The table below lists density and mean nearest-neighbour distance for 6 crystals of space group Pm. All values were calculated with MACE-MPA-0 in MACE.

| crystal | density (g/cm³) | mean nearest-neighbour distance (Å) |
|---|---|---|
| ZrWO5 | 5.81 | 1.940 |
| MgCdCu2O4 | 5.24 | 1.995 |
| BaTiO3 | 5.74 | 2.070 |
| CoNiSi4Ge2 | 5.12 | 2.319 |
| Mg2Zn2SeS3 | 3.25 | 2.415 |
| HfTi3Si2Ge2 | 6.81 | 2.535 |

I see no clear relation between density and mean nearest-neighbour distance in this table. The density ranges from 3.25 g/cm³ for Mg2Zn2SeS3 to 6.81 g/cm³ for HfTi3Si2Ge2.